## Bulk modulus, product of resistivity and mean free path and Young's modulus of crystals of space group Amm2

Each of the 11 crystals of space group Amm2 in this table has its bulk modulus, product of resistivity and mean free path and Young's modulus given, calculated with PBEsol in the unnamed plane-wave code.

| crystal | bulk modulus (GPa) | resistivity × mean free path (×10⁻¹⁶ Ω m²) | Young's modulus (GPa) |
|---|---|---|---|
| WMoSi2Ge2 | 205.5 | 51.4 | 402.25 |
| Nb3CN2 | 291.3 | 19.9 | 409.16 |
| TaWSi2Ge2 | 194.0 | 17.2 | 371.81 |
| V3CN2 | 297.1 | 16.9 | 404.63 |
| VWSi2Ge2 | 188.8 | 16.7 | 358.21 |
| TiNbSi4 | 154.5 | 15.1 | 250.55 |
| TiTaAl4 | 129.8 | 13.7 | 211.68 |
| TiTa2N3 | 323.8 | 13.7 | 537.47 |
| Ta2Si3Ge | 185.0 | 13.0 | 342.87 |
| Al3NiCuRu | 153.4 | 11.0 | 178.94 |
| Al3CoNiCu | 148.2 | 10.4 | 168.87 |

The product of resistivity and mean free path ranges from 10.4 ×10⁻¹⁶ Ω m² for Al3CoNiCu up to 51.4 ×10⁻¹⁶ Ω m² for WMoSi2Ge2. Crystals with a larger product of resistivity and mean free path mostly have a higher Young's modulus too. TaWSi2Ge2 and TiTa2N3 go against this. TaWSi2Ge2 has the larger product of resistivity and mean free path, 17.2 ×10⁻¹⁶ Ω m² to 13.7 ×10⁻¹⁶ Ω m², while its Young's modulus of 371.81 GPa is lower than the 537.47 GPa of TiTa2N3. If we group by whether the crystals contain tungsten, the 3 that do average 28.4 ×10⁻¹⁶ Ω m² in product of resistivity and mean free path, and the others 14.2 ×10⁻¹⁶ Ω m².